### A table of distance to the site's neighbours and change in volume per atom for point defects in crystals that contain carbon

This table gathers calculated values of distance to the site's neighbours and change in volume per atom for 11 point defects in crystals that contain carbon. The calculations used PBEsol and were run in VASP.

| crystal | crystal structure | defect | mean distance to neighbours (Å) | change in volume (%) |
|---|---|---|---|---|
| Ti2Ta2NbC5 | R3m | 16.7% W | 2.1798 | 0.04 |
| ZrAlWC | P-6m2 | Nb-doped, cell of 32 atoms | 2.1776 | −1.00 |
| Si3SnC4 | P3m1 | 8.33% In, −1.5% biaxial strain in the (0001) plane | 2.1177 | 1.42 |
| Hf2CO | R-3m | Ti-doped, cell of 28 atoms | 2.2578 | −1.01 |
| NbMoSiC | P3m1 | 11.1% B | 2.2599 | 0.48 |
| Zr2HfCN2 | P3m1 | 25% P | 2.4379 | 3.48 |
| ZrHfCN | R3m | P-doped, cell of 32 atoms | 2.4364 | 3.16 |
| Si4SnC5 | P3m1 | 20% N | 1.8994 | −1.33 |
| Cs2PtC2 | P-3m1 | Cu-doped, cell of 30 atoms | 1.8803 | −0.21 |
| Ti5CN4 | R-3m | 20% Zr | 2.2319 | 5.43 |
| MgBC | P-6m2 | 25% Cl | 2.5176 | 24.51 |

At the two ends of the change in volume per atom range sit MgBC with 25% Cl, with 24.51 %, and Si4SnC5 with 20% N, with −1.33 %. Crystals with a larger change in volume per atom tend to have a larger distance to the site's neighbours as well. An exception appears for Si3SnC4 with 8.33% In and Ti-doped Hf2CO, where Si3SnC4 with 8.33% In has the larger change in volume per atom (1.42 % against −1.01 %) but a smaller distance to the site's neighbours (2.1177 Å against 2.2578 Å). Ti5CN4 with 20% Zr and NbMoSiC with 11.1% B do not follow the tendency either, since Ti5CN4 with 20% Zr has the larger change in volume per atom (5.43 % vs. 0.48 %) while its distance to the site's neighbours is smaller than that of NbMoSiC with 11.1% B (2.2319 Å vs. 2.2599 Å).